**Calculated elastic constant C33 and minimum optical phonon frequency of crystals of space group P3m1**

This section reports calculated elastic constant C33 and minimum optical phonon frequency for 10 crystals of space group P3m1. All values were obtained with PET-OMat-S as implemented in UPET 0.3.1.

| crystal | C33 (GPa) | min. optical phonon at Γ (cm⁻¹) |
|---|---|---|
| CdSnP2 | 98.7 | 48.7 |
| CdSnSb2 | 59.9 | 24.6 |
| In4Sb3P | 82.6 | 24.5 |
| Co6Cu5Ru3 | 305.5 | 27.1 |
| RuW3N4 | 610.0 | 42.8 |
| CoNiCu | 319.4 | 108.3 |
| B2AsN | 481.8 | 179.9 |
| ZrTiMoN3 | 364.1 | 123.4 |
| CdCu2O3 | 176.0 | 38.6 |
| Ni3Pt2Si3Ge2 | 164.3 | 38.9 |

At the two ends of the range in minimum optical phonon frequency are In4Sb3P, with 24.5 cm⁻¹, and B2AsN, with 179.9 cm⁻¹. A higher elastic constant C33 mostly goes together with a higher minimum optical phonon frequency in this table. The tendency does not hold for Co6Cu5Ru3 and CdSnP2: with 305.5 GPa the elastic constant C33 of Co6Cu5Ru3 is higher than the 98.7 GPa of CdSnP2, while the minimum optical phonon frequency of Co6Cu5Ru3, 27.1 cm⁻¹, is lower than that of CdSnP2, 48.7 cm⁻¹. The 3 crystals that contain nitrogen have a mean minimum optical phonon frequency of 115.4 cm⁻¹, compared with 44.4 cm⁻¹ for the remaining ones.